### Crystals of space group P-6m2: computed bulk modulus, mean nearest-neighbour distance and shear modulus

In the following table, 12 crystals of space group P-6m2 are compared by their bulk modulus, mean nearest-neighbour distance and shear modulus, each value calculated with SevenNet-0 in SevenNet.

```
crystal     bulk modulus (GPa)  mean nearest-neighbour distance (Å)  shear modulus (GPa)
ZnSiN2                     193                               1.9676                   50
Y2ScAlO6                   159                               2.0302                   66
Mg4ZnNi3O8                 118                               2.0380                   36
Mg5HgO6                    116                               2.0835                   35
TaVN2                      365                               2.1608                   93
Ta2VN3                     327                               2.1907                  121
LiNbS2                      63                               2.5086                   19
Zn5Co3Ru2                  109                               2.5909                   19
Fe2CoPd                    183                               2.5938                   34
Ti2V                       114                               2.6371                   19
Ir3Ru7                     298                               2.6842                   42
HgSbTe2                     31                               3.0355                    5
```

- Among these crystals, the highest shear modulus belongs to Ta2VN3 (121 GPa) and the lowest shear modulus to HgSbTe2 (5 GPa).
- Where the shear modulus is higher, the bulk modulus is mostly higher too.
- Against this trend, Y2ScAlO6 has a higher shear modulus than Ir3Ru7 (66 GPa and 42 GPa), but a bulk modulus that is lower, 159 GPa as opposed to 298 GPa.
- Averaged over the 3 crystals that contain nitrogen, the shear modulus is 88 GPa. For the remaining crystals the mean is 31 GPa.